For 10 crystals of four elements I calculated the minimum direct gaps with PBEsol, running the calculations in CP2K 2026.2. The results are in the table that follows. All structures come from an earlier relaxation with r2SCAN. Unlike the other columns, the mean atomic mass follows from the formula alone. Whether all of these crystals can be made is not something these calculations reveal, and some exist only on paper.

<table>
<tr><th>crystal</th><th>mean atomic mass (u)</th><th>minimum direct gap (eV)</th></tr>
<tr><td>Hf2NiPtGe2 (P-4m2)</td><td>126.0</td><td>0.7</td></tr>
<tr><td>LaTiNO2 (I2_12_12_1)</td><td>46.6</td><td>1.3</td></tr>
<tr><td>SrTi2SnO6 (Fm-3m)</td><td>39.8</td><td>1.5</td></tr>
<tr><td>KScHf2O6 (P4/mmm)</td><td>53.7</td><td>2.2</td></tr>
<tr><td>Li2ZrSO6 (R3)</td><td>23.3</td><td>3.3</td></tr>
<tr><td>MgSc2HfO6 (P-3m1)</td><td>38.9</td><td>3.4</td></tr>
<tr><td>LaMgScO4 (Aem2)</td><td>38.9</td><td>3.4</td></tr>
<tr><td>Y4HfGe3O14 (R-3m)</td><td>44.4</td><td>3.7</td></tr>
<tr><td>LaYAl2O6 (Imm2)</td><td>37.8</td><td>4.0</td></tr>
<tr><td>CaZnSi2O6 (C2/c)</td><td>25.8</td><td>4.3</td></tr>
</table>

As a tendency, the mean atomic mass falls as the minimum direct gap rises in this table. The tendency does not hold for Y4HfGe3O14 and Li2ZrSO6. The minimum direct gap of Y4HfGe3O14 is 3.7 eV and that of Li2ZrSO6 is 3.3 eV, but the mean atomic mass of Y4HfGe3O14, 44.4 u, is higher than the 23.3 u of Li2ZrSO6. The minimum direct gap ranges from 0.7 eV for Hf2NiPtGe2 to 4.3 eV for CaZnSi2O6.